I calculated substitution energy, maximum atomic spin moment and distance to the site's neighbours for 9 lanthanum-doped crystals with PBEsol, using VASP. The results are collected in the table below.

| crystal | crystal structure | defect | substitution energy (eV) | max. spin moment of an atom (μB) | mean distance to neighbours (Å) |
|---|---|---|---|---|---|
| YCo4B | P6/mmm | La-doped, cell of 36 atoms | 0.464 | 1.52 | 3.1094 |
| SrHfC3N6 | R3 | La-doped, cell of 44 atoms | 0.953 | 0.13 | 2.5371 |
| CaH2CClO3 | C2/m | La-doped, cell of 32 atoms | -0.055 | 0.11 | 2.4904 |
| GdBi2IO4 | P4/mmm | La-doped, cell of 32 atoms | 0.104 | 6.78 | 2.4761 |
| ZrHfO4 | Pban | La-doped, cell of 24 atoms | 2.836 | 0.07 | 2.4156 |
| CaHF | half-Heusler | La-doped, cell of 24 atoms | 1.329 | 0.24 | 2.4129 |
| HfO2 | P4_2/nmc | La-doped, +0.5% biaxial strain in the (001) plane, cell of 24 atoms | 3.293 | 0.08 | 2.3684 |
| Hf3TiO8 | I-42m | La-doped, cell of 24 atoms | 3.117 | 0.11 | 2.3498 |
| MgHfTiO5 | C2/m | La-doped, cell of 48 atoms | 4.082 | 0.40 | 2.3460 |

On the whole, a higher substitution energy goes with a smaller distance to the site's neighbours in this table. An exception is La-doped YCo4B: its substitution energy (0.464 eV) is higher than that of La-doped CaH2CClO3 (-0.055 eV), yet its distance to the site's neighbours (3.1094 Å) is larger than that of La-doped CaH2CClO3 (2.4904 Å). I record a further deviation for La-doped SrHfC3N6 relative to La-doped GdBi2IO4: the substitution energy of La-doped SrHfC3N6 (0.953 eV) is higher than that of La-doped GdBi2IO4 (0.104 eV), whereas the distance to the site's neighbours of La-doped SrHfC3N6 (2.5371 Å) is larger than that of La-doped GdBi2IO4 (2.4761 Å). The largest distance to the site's neighbours in the table belongs to La-doped YCo4B (3.1094 Å), the smallest to La-doped MgHfTiO5 (2.3460 Å).